Computed with PBEsol (VASP 6.6.1): density of states near the Fermi level and distance to the site's neighbours for 9 boron-doped crystals.

| crystal | crystal structure | defect | DOS within 0.4 eV of the Fermi level (states/eV per atom) | mean distance to neighbours (Å) |
|---|---|---|---|---|
| Zr2CS | P6_3/mmc | B-doped, cell of 32 atoms | 0.21 | 2.349 |
| ZrC | P6_3/mmc | B-doped, cell of 32 atoms | 0.16 | 2.325 |
| MgZrInC | P-6m2 | B-doped, cell of 32 atoms | 0.33 | 2.308 |
| Hf3CN2 | P2/m | B-doped, cell of 24 atoms | 0.23 | 2.286 |
| TaW3C4 | Pmm2 | B-doped, cell of 32 atoms | 0.39 | 2.233 |
| Ti2AlC | P6_3/mmc | B-doped, cell of 32 atoms | 0.42 | 2.142 |
| LiAgOs2O6 | R32 | B-doped, cell of 40 atoms | 0.52 | 2.066 |
| Si2GeC | P3m1 | B-doped, cell of 32 atoms | 0.15 | 2.043 |
| Si5C | P2/m | B-doped, cell of 24 atoms | 0.16 | 1.656 |

The density of states near the Fermi level ranges from 0.15 states/eV per atom for B-doped Si2GeC to 0.52 states/eV per atom for B-doped LiAgOs2O6. Here the density of states near the Fermi level and the distance to the site's neighbours look unrelated.